**Results for the lattice parameter c, longitudinal speed of sound, Debye temperature and lattice parameter b of crystals of space group Amm2 that contain sulfur**

We calculated the lattice parameter c, longitudinal speed of sound, Debye temperature and lattice parameter b of 9 crystals of space group Amm2 that contain sulfur with Stillinger-Weber, using LAMMPS 22 Jul 2025, and collected the results in the table below.

```
crystal         c (Å)  longitudinal speed of sound (km/s)  elastic Debye temperature (K)  b (Å)
Hg8Te6SeS     12.6601                                 2.9                          146.8  8.961
Hg4TeSeS2     12.1958                                 3.2                          169.9  8.560
CdHg3SeS3     11.8174                                 3.7                          215.5  8.336
ZnCd3Te3S     12.4661                                 3.8                          212.1  8.784
Cd4Te2SeS     12.5459                                 3.8                          226.1  8.739
Cd4TeSeS2     12.1222                                 4.2                          263.2  8.563
ZnCd2HgS4     11.4179                                 4.5                          284.3  8.135
Zn2Cd2TeSeS2  11.7321                                 4.6                          287.1  8.255
Zn4TeSeS2     11.3428                                 5.2                          317.7  8.027
```

The Debye temperature tended to rise with the longitudinal speed of sound. The comparison of ZnCd3Te3S with CdHg3SeS3 ran counter to this: a longitudinal speed of sound of 3.8 km/s against 3.7 km/s came with a Debye temperature of 212.1 K against 215.5 K, so the Debye temperature of ZnCd3Te3S was lower. Replacing one element by the next heavier member of its group decreased the longitudinal speed of sound at each step: Zn4TeSeS2 5.2 km/s, Cd4TeSeS2 4.2 km/s, Hg4TeSeS2 3.2 km/s.